Densities of states near the Fermi level across a set of crystals that contain niobium

The table below gives the densities of states near the Fermi level of 10 crystals that contain niobium, calculated with PW91 in FLEUR. The crystal structures were relaxed beforehand with a different method, PBE. One column is not a result of the calculations at all: the mean atomic mass is given by the formula.

```
crystal            mean atomic mass (u)  DOS within 0.2 eV of the Fermi level (states/eV per atom)
TaNbP2 (Pmm2)                        84                                                      0.192
NbN (rock salt)                      53                                                      0.465
Ta2Nb2CN3 (P3m1)                     75                                                      0.265
Nb2VCN2 (I4/mmm)                     46                                                      0.570
Ta2NbC3 (I4/mmm)                     82                                                      0.288
NbV4C5 (I4/mmm)                      36                                                      0.566
NbNiSi2Ge2 (F222)                    59                                                      0.661
Ti2NbMoN4 (P3m1)                     43                                                      0.649
NbWCN (Pmm2)                         76                                                      0.118
TaNb4N5 (P-6m2)                      62                                                      0.094
```

Of all the crystals listed, NbNiSi2Ge2 has the highest density of states near the Fermi level (0.661 states/eV per atom) and TaNb4N5 the lowest (0.094 states/eV per atom). As a rule, the crystals with a higher density of states near the Fermi level have a lower mean atomic mass, though the rule is not strict. A counterexample is Ta2NbC3, which has a higher density of states near the Fermi level than TaNb4N5 (0.288 states/eV per atom against 0.094 states/eV per atom) and still a mean atomic mass that is higher (82 u against 62 u). Look also at NbNiSi2Ge2 and NbV4C5. The density of states near the Fermi level is higher for NbNiSi2Ge2, with 0.661 states/eV per atom against 0.566 states/eV per atom for NbV4C5. The mean atomic mass of NbNiSi2Ge2, however, is higher: 59 u for NbNiSi2Ge2 against 36 u for NbV4C5. The 4 crystals that contain tantalum have a mean density of states near the Fermi level of 0.210 states/eV per atom. For the others the mean is 0.505 states/eV per atom.